Below are the electron affinity, ionisation energy and minimum direct gap of 8 films with (100) faces. They come from HSEsol calculations in the unnamed code. We used structures relaxed with PBEsol.

```
crystal        crystal structure                    film  electron affinity (eV)  ionisation energy (eV)  minimum direct gap (eV)
SnSiO4(100)                  I-4                   7.9 Å                    4.95                   9.736                      4.8
K5Ba2Sb3(100)             I4/mmm                  11.6 Å                    2.01                   2.661                      0.8
HgSO4(100)                Pmn2_1                   6.6 Å                    5.26                   8.657                      3.8
TiO2(100)                 P2_1/c                   4.7 Å                    4.92                   8.785                      4.0
Ga2InAs3(100)               Imm2                   8.2 Å                    3.72                   5.358                      1.7
BaScIO2(100)                Cmcm                  12.1 Å                    4.20                   7.073                      3.0
HfTiO4(100)                    –  12 Å, O at the surface                    3.15                   8.348                      5.3
Zn5TeSe4(100)              I-4m2                   4.1 Å                    2.99                   5.914                      2.9
```

A trend links the two properties. When the ionisation energy is higher, the electron affinity is usually larger as well. Compare SnSiO4(100) with HgSO4(100). The ionisation energy of SnSiO4(100) is higher, at 9.736 eV against 8.657 eV. But its electron affinity is smaller, at 4.95 eV against 5.26 eV.